The table lists 12 crystals of four elements with their effective electron mass, formation energy and volume per atom. We calculate all values with r2SCAN in the unnamed plane-wave code.

| crystal | structure | electron mass (mₑ) | formation energy (eV/atom) | volume per atom (Å³) |
|---|---|---|---|---|
| Al2In2SbAs3 | Pm | 0.074 | −0.42 | 27.12 |
| Pb8Te4SeS3 | I4/mmm | 0.181 | −0.52 | 31.40 |
| CaInAgSe3 | Cm | 0.186 | −1.00 | 30.44 |
| Mg3Zn2HgO6 | P3m1 | 0.318 | −1.99 | 12.61 |
| CaAlAsO | P6_3mc | 0.322 | −2.08 | 18.54 |
| Al4SbAs2P | R3m | 0.332 | −0.52 | 23.80 |
| K2AgSbCl6 | Fm-3m | 0.365 | −1.42 | 29.68 |
| KScSn2O6 | P4/mmm | 0.379 | −2.05 | 12.72 |
| Li2YInO4 | I-4m2 | 0.407 | −2.53 | 11.70 |
| MgHfAl2O6 | R32 | 0.552 | −3.24 | 9.36 |
| Ca2ScTaO6 | Fm-3m | 0.563 | −3.36 | 12.82 |
| Zr2TiSnO8 | I-42m | 1.390 | −3.08 | 11.02 |

Ca2ScTaO6 shows the lowest formation energy, −3.36 eV/atom. Al2In2SbAs3 shows the highest, −0.42 eV/atom. The effective electron mass and the formation energy tend to move in opposite directions. A larger effective electron mass usually goes with a lower formation energy. An exception is Al4SbAs2P against Mg3Zn2HgO6. Its effective electron mass is larger (0.332 mₑ against 0.318 mₑ), yet its formation energy is higher (−0.52 eV/atom against −1.99 eV/atom).